Electron affinity, ionisation energy and band gap for a set of films with (11-20) faces that contain phosphorus

This entry collects calculated values of the electron affinity, ionisation energy and band gap for 7 films with (11-20) faces that contain phosphorus. All calculations were carried out in GPAW at the PBEsol level. The structural parameters on which these values rest were obtained in an earlier relaxation with r2SCAN.

| crystal | crystal structure | film | electron affinity (eV) | ionisation energy (eV) | band gap (eV) |
|---|---|---|---|---|---|
| AlInAsP(11-20) | P3m1 | 4.1 Å | 3.54 | 5.55 | 2.011 |
| NaSnP(11-20) | P6_3mc | 9.8 Å | 3.58 | 3.76 | 0.178 |
| AlP(11-20) | wurtzite | 15.4 Å | 3.72 | 5.57 | 1.844 |
| GaInSbP(11-20) | P3m1 | 4.2 Å | 3.73 | 5.13 | 1.398 |
| GaBP2(11-20) | R3m | 3.5 Å | 3.97 | 5.52 | 1.549 |
| Al2SbP(11-20) | R3m | 16.6 Å | 4.31 | 4.78 | 0.464 |
| Sc2BiP(11-20) | P6_3/mmc | 3.8 Å | 4.77 | 5.37 | 0.598 |

Of all entries, the band gap is largest for AlInAsP(11-20) and smallest for NaSnP(11-20), the values being 2.011 eV and 0.178 eV respectively. For most pairs of crystals in the table, the one with the larger band gap also has the higher ionisation energy. AlInAsP(11-20) and AlP(11-20) illustrate that the relation is not strict: AlInAsP(11-20) has the larger band gap of the two (2.011 eV against 1.844 eV), yet the lower ionisation energy (5.55 eV against 5.57 eV).